**Longitudinal speed of sound, maximum zone-centre phonon frequency without LO shift and mean nearest-neighbour distance across a set of crystals of three elements**

Each row of the table belongs to one of 11 crystals of three elements and gives longitudinal speed of sound, maximum zone-centre phonon frequency without LO shift and mean nearest-neighbour distance, calculated with MACE-MPA-0 in MACE.

| crystal | structure | longitudinal speed of sound (km/s) | max. phonon at Γ, no LO shift (cm⁻¹) | mean nearest-neighbour distance (Å) |
|---|---|---|---|---|
| AgAuBi2 | Immm | 2.4 | 127.86 | 2.942 |
| GaIn3Sb4 | Pmm2 | 3.6 | 191.16 | 2.776 |
| In2Ni3Pd | P-6m2 | 4.3 | 243.35 | 2.579 |
| Mn3Ni3Sn2 | Pm | 4.5 | 235.14 | 2.567 |
| AlCuRh2 | Pmm2 | 5.6 | 292.66 | 2.587 |
| LiTaO3 | R3c | 5.6 | 894.14 | 1.953 |
| CoNi2Pd | C2/m | 5.7 | 249.48 | 2.518 |
| Ti2NbO6 | C222 | 5.8 | 724.68 | 1.854 |
| ScInO3 | R-3c | 6.1 | 605.12 | 2.080 |
| W4MoN5 | P-6m2 | 7.1 | 581.57 | 2.167 |
| Ta2Nb3C5 | Immm | 7.8 | 619.67 | 2.235 |

In most cases, the maximum zone-centre phonon frequency without LO shift is higher where the longitudinal speed of sound is higher. W4MoN5 runs against this: its longitudinal speed of sound is higher than that of LiTaO3 (7.1 km/s against 5.6 km/s), yet its maximum zone-centre phonon frequency without LO shift, 581.57 cm⁻¹, is lower than the 894.14 cm⁻¹ of LiTaO3. Looking at the longitudinal speed of sound alone, the range runs from 2.4 km/s for AgAuBi2 to 7.8 km/s for Ta2Nb3C5.